The table below lists the maximum shift of a host atom and defect formation energy of 8 lanthanum interstitials. All values were calculated with PBEsol in the unnamed plane-wave code.

| crystal | crystal structure | defect | max. shift of a host atom (Å) | defect formation energy (eV) |
|---|---|---|---|---|
| LaCe2O3 | P-3m1 | La interstitial, cell of 25 atoms | 2.0 | 8.536 |
| La2LuYO6 | Pm | La interstitial, cell of 31 atoms | 0.7 | 5.917 |
| LaPt2Si2 | I4/mmm | La interstitial, cell of 26 atoms | 1.6 | 4.441 |
| La2BiTe | I4_1/amd | La interstitial, cell of 33 atoms | 0.3 | 3.740 |
| CaLa2S4 | I-42d | La interstitial, cell of 29 atoms | 2.9 | 3.725 |
| LaCuAuGe2 | I-4m2 | La interstitial, cell of 26 atoms | 2.5 | 3.655 |
| LaPb3 | P4/mmm | La interstitial, +1% biaxial strain in the (001) plane, cell of 33 atoms | 0.6 | 1.229 |
| LaSn3 | Cu3Au type | La interstitial, cell of 33 atoms | 0.6 | 0.472 |

The defect formation energy does not follow the maximum shift of a host atom in any clear way here. Among these crystals, the maximum shift of a host atom is largest for the La interstitial in CaLa2S4 and smallest for the La interstitial in La2BiTe, with values of 2.9 Å and 0.3 Å respectively. The defect energies below are for neutral defects, with atoms exchanged with the pure elements.